## Crystals that contain caesium: effective electron mass and band gap

In this exercise we look at 13 crystals that contain caesium. Their effective electron mass and band gap were calculated with PBEsol, using SIESTA 5.4.2, and are listed in the table. The crystal structures were relaxed beforehand with PBE, a different method from the one used for these values. The mean atomic mass follows from the chemical formula alone and did not need any calculation.

| crystal | structure | electron mass (mₑ) | mean atomic mass (u) | band gap (eV) |
|---|---|---|---|---|
| Cs4NaLi3Si2O8 | P1 | 0.4 | 42 | 3.35 |
| Cs3K9Zn2Se8 | Cm | 0.3 | 69 | 1.71 |
| Cs2NaLiSiO4 | P1 | 0.4 | 43 | 3.16 |
| Cs2Na2SiO4 | P-1 | 0.4 | 45 | 2.80 |
| Cs2PtI3Cl3 | R3m | 0.8 | 105 | 1.06 |
| Cs4Sb3As3 | Cm | 0.5 | 112 | 0.40 |
| Cs6ZnSe4 | P6_3mc | 0.3 | 107 | 1.50 |
| Cs5KZnSe4 | Cc | 0.3 | 99 | 1.52 |
| CsRbP2H4O8 | Pm | 0.5 | 26 | 4.93 |
| Cs4Na3LiSi2O8 | P1 | 0.4 | 44 | 3.17 |
| Cs3K3ZnSe4 | P6_3mc | 0.3 | 82 | 1.64 |
| Cs2Pb2I3Cl3 | Pmm2 | 0.3 | 117 | 1.82 |
| Cs2LiSbBr6 | Amm2 | 0.1 | 87 | 0.42 |

- On the whole, the band gap is smaller where the mean atomic mass is higher.
- Cs2Pb2I3Cl3 goes against this tendency. Its mean atomic mass is higher than that of Cs2LiSbBr6 (117 u against 87 u), yet its band gap, 1.82 eV, is larger than the 0.42 eV of Cs2LiSbBr6.
- The 5 crystals that contain oxygen have a mean band gap of 3.48 eV. For the others, the mean is 1.26 eV.